For 15 crystals that contain tellurium, the table gives the effective electron mass and volume per atom. These values come from calculations with PBE, carried out in VASP.

| crystal | electron mass (mₑ) | volume per atom (Å³) |
|---|---|---|
| MgZn5Te6 (Cm) | 0.09 | 30.38 |
| Sc2Ag2TeSe3 (Fmm2) | 1.24 | 29.57 |
| SnPb4Te5 (I4/mmm) | 0.14 | 34.84 |
| BaTeO4 (I4_1/a) | 0.51 | 17.84 |
| Ge8Sn4Te8SeS3 (P3m1) | 0.32 | 27.78 |
| Sc2GeTe2Se2 (Imm2) | 0.45 | 26.76 |
| CaAl4PbTe8 (P422) | 0.25 | 32.57 |
| SrAl4PbTe8 (P422) | 0.27 | 33.52 |
| La2CdP2Te (P-6m2) | 0.64 | 34.79 |
| MgTeO (R3) | 0.49 | 17.54 |
| Zn5Te2S3 (I-4m2) | 0.12 | 23.65 |
| WTeO6 (I4/m) | 0.32 | 13.50 |
| LaAgTe2 (R-3m) | 0.64 | 31.70 |
| In2TeSe (Pmn2_1) | 0.19 | 31.65 |
| Pb5Te3SeS (I4mm) | 0.22 | 32.91 |

Of all the crystals listed, Sc2Ag2TeSe3 has the largest effective electron mass (1.24 mₑ) and MgZn5Te6 the smallest (0.09 mₑ). Knowing the volume per atom of a crystal in this table tells us little about its effective electron mass. SnPb4Te5 and La2CdP2Te have nearly the same volume per atom, 34.84 Å³ and 34.79 Å³, yet their effective electron masses differ clearly: 0.14 mₑ against 0.64 mₑ. Calculations of this kind do not show whether all of these crystals can be made, and some of them exist only on paper.